We calculated the maximum atomic spin moment and density of states near the Fermi level of 10 films that contain manganese with PBEsol, using SIESTA. The results are collected in the table. Structure relaxation had been done in advance, with PBE.

| crystal | crystal structure | film | max. spin moment of an atom (μB) | DOS within 0.2 eV of the Fermi level (states/eV per atom) |
|---|---|---|---|---|
| MnCoGe(11-20) | P6_3/mmc | 8.2 Å | 3.176 | 0.870 |
| MnNiSb(110) | half-Heusler | 10.4 Å | 4.098 | 0.370 |
| MnGe(001) | P2_13 | 7.1 Å | 3.141 | 0.703 |
| TiMnSbAs(11-20) | P3m1 | 5.6 Å | 3.618 | 0.748 |
| MnFeCoNi(110) | P4mm | 8.2 Å | 3.804 | 0.704 |
| Mn3Co2O5(001) | – | 11 Å, Co at the surface | 4.163 | 0.721 |
| MnMo(100) | Cmmm | 10.9 Å | 3.691 | 0.928 |
| MnSi(001) | P2_13 | 9.0 Å | 2.840 | 0.569 |
| MnFeCo2(010) | Immm | 8.1 Å | 3.543 | 0.984 |
| MnGa(101) | P4/mmm | 8.7 Å | 3.184 | 0.647 |

The density of states near the Fermi level did not follow the maximum atomic spin moment in any clear way here. We split the table into the 4 crystals that contain cobalt and the rest. Their mean densities of states near the Fermi level were 0.820 states/eV per atom and 0.661 states/eV per atom. At the top of the range for density of states near the Fermi level was MnFeCo2(010) with 0.984 states/eV per atom. At the bottom was MnNiSb(110) with 0.370 states/eV per atom.